Each row is one of 9 films with (010) faces. The columns give the mean nearest-neighbour distance and surface energy. These are calculated values (rigid-ion Morse, LAMMPS).

| crystal | crystal structure | film | mean nearest-neighbour distance (Å) | surface energy (J/m²) |
|---|---|---|---|---|
| Li2TiO3(010) | C2/c | 12.8 Å | 1.9199 | 2.1 |
| SiGeO4(010) | Cmmm | 9.2 Å | 1.7808 | 2.0 |
| GeSnO4(010) | Cmmm | 16.4 Å | 1.9073 | 1.9 |
| SiGeSn2O8(010) | Cmm2 | 9.6 Å | 1.8279 | 1.8 |
| Mg2SiO4(010) | Pbam | 13.2 Å | 1.8469 | 1.7 |
| Ca3MnO4(010) | C2/m | 6.6 Å | 2.2439 | 1.5 |
| MgZn3O4(010) | Cm | 8.1 Å | 1.9372 | 1.3 |
| Li2O(010) | Pnma | 9.3 Å | 1.9497 | 1.0 |
| Zn2SnO4(010) | Pbam | 9.7 Å | 1.9513 | 0.9 |

Li2TiO3(010) has the highest surface energy in the table, with 2.1 J/m². Zn2SnO4(010) has the lowest surface energy, with 0.9 J/m². Compare the surface energy and mean nearest-neighbour distance columns. Mostly, where the surface energy is higher, the mean nearest-neighbour distance is smaller.

Take Li2TiO3(010) and SiGeSn2O8(010). The surface energy of Li2TiO3(010) is higher (2.1 J/m² vs. 1.8 J/m²), but its mean nearest-neighbour distance is larger (1.9199 Å vs. 1.8279 Å). This goes against the trend. Split the table into two groups. The 3 crystals that contain germanium have a mean surface energy of 1.9 J/m². The rest have a mean of 1.4 J/m².